Table of isotopically pure lattice thermal conductivity at 300 K, minimum optical phonon frequency and minimum direct gap for crystals of space group R-3m

For 14 crystals of space group R-3m, the table gives the isotopically pure lattice thermal conductivity at 300 K, minimum optical phonon frequency and minimum direct gap as calculated with PBEsol in VASP 6.6.1.

| crystal | lattice thermal conductivity at 300 K, single isotopes (W/(m K)) | min. optical phonon at Γ (cm⁻¹) | minimum direct gap (eV) |
|---|---|---|---|
| NaBiTe2 | 1.28 | 72 | 1.3 |
| Sr2AsBr | 1.61 | 67 | 1.3 |
| CsLaTe2 | 1.66 | 51 | 1.9 |
| KBiS2 | 2.09 | 72 | 1.7 |
| YTlS2 | 2.18 | 51 | 2.3 |
| RbLuTe2 | 2.18 | 63 | 2.0 |
| RbLuSe2 | 2.95 | 68 | 2.5 |
| ScGaIn2N4 | 3.36 | 89 | 1.3 |
| KLaS2 | 3.64 | 95 | 2.8 |
| RbLuS2 | 4.68 | 72 | 2.9 |
| KYO2 | 8.35 | 107 | 4.2 |
| YCuO2 | 16.07 | 121 | 2.7 |
| NaAlO2 | 21.53 | 200 | 4.9 |
| NaCoO2 | 35.14 | 198 | 0.9 |

Of all crystals in the table, NaCoO2 has the highest isotopically pure lattice thermal conductivity at 300 K (35.14 W/(m K)) and NaBiTe2 the lowest (1.28 W/(m K)). As a rule, where the minimum optical phonon frequency is higher, the isotopically pure lattice thermal conductivity at 300 K is higher too. The tendency does not hold for NaBiTe2 and YTlS2. With 72 cm⁻¹ against 51 cm⁻¹, NaBiTe2 has the higher minimum optical phonon frequency, yet its isotopically pure lattice thermal conductivity at 300 K (1.28 W/(m K)) is lower than that of YTlS2 (2.18 W/(m K)). The series RbLuS2 4.68 W/(m K), RbLuSe2 2.95 W/(m K), RbLuTe2 2.18 W/(m K) replaces one element by the next one down its group, and the isotopically pure lattice thermal conductivity at 300 K drops each time.